**Computed formation energy and density for crystals of space group Immm**

We calculated the formation energy and density of 12 crystals of space group Immm. The method was r2SCAN. The calculations ran in the unnamed plane-wave code. Unlike the other values, the mean atomic mass is fixed by the formula.

```
crystal   mean atomic mass (u)  formation energy (eV/atom)  density (g/cm³)
Mg2VO3                   24.59                     −2.7151             4.30
WSi3O8                   33.01                     −2.4632             6.30
HfTi3O8                  37.51                     −3.4092             5.69
TaAl2N3O                 41.85                     −0.5795             5.78
Li2Ag2SO                 46.28                     −0.9295             4.48
Sr2MnO3                  46.36                     −2.6710             5.24
BaY2NiO5                 50.43                     −3.0548             6.13
Co2PtSi6                 53.50                     −0.4354             6.57
Ga8Cd3                   81.36                      0.1140             6.62
OsP2                     84.06                     −0.0777             9.23
CoW2B2                   89.65                     −0.4313            14.65
InAs                     94.87                     −0.1577             6.86
```

Ga8Cd3 has the highest formation energy, with 0.1140 eV/atom. HfTi3O8 has the lowest, with −3.4092 eV/atom. The formation energy and the density tend to rise together. There may be exceptions. An exception is Li2Ag2SO. Its formation energy of −0.9295 eV/atom is higher than the −3.0548 eV/atom of BaY2NiO5. Its density of 4.48 g/cm³ is lower than the 6.13 g/cm³ of BaY2NiO5. Ga8Cd3 and CoW2B2 are another exception. Ga8Cd3 has the higher formation energy, with 0.1140 eV/atom against −0.4313 eV/atom. Yet its density of 6.62 g/cm³ is lower than that of CoW2B2, which is 14.65 g/cm³. A similar formation energy does not mean a similar density. Co2PtSi6 and CoW2B2 show this. Their formation energies are −0.4354 eV/atom and −0.4313 eV/atom, their densities 6.57 g/cm³ and 14.65 g/cm³. Group the crystals by whether they contain oxygen. There are 7 that do, with a mean formation energy of −2.2603 eV/atom. The others have a mean formation energy of −0.1976 eV/atom.